Crystals of space group R3m and their minimum optical phonon frequency and band gap

The minimum optical phonon frequency and band gap shown here for 8 crystals of space group R3m were obtained by calculation, with r2SCAN as the method and the unnamed code as the program. Unlike the other columns, the mean atomic mass needs no calculation beyond the chemical formula.

```
crystal	mean atomic mass (u)	min. optical phonon at Γ (cm⁻¹)	band gap (eV)
PbZrO3	69	90.00	3.578
LiGaTe2	83	38.30	0.000
CdHgTeSe	130	23.05	0.000
In2AsN	80	54.41	0.000
AlInAsP	62	74.12	1.302
GaIn3P4	67	46.89	0.897
Si7Ge	34	82.56	0.730
Al2SbP	52	80.48	0.860
```

As a rule, though not a strict one, the crystals with a larger band gap are also those with a higher minimum optical phonon frequency. AlInAsP does not fit this tendency: its band gap is larger than that of Si7Ge (1.302 eV against 0.730 eV), yet its minimum optical phonon frequency is lower (74.12 cm⁻¹ against 82.56 cm⁻¹).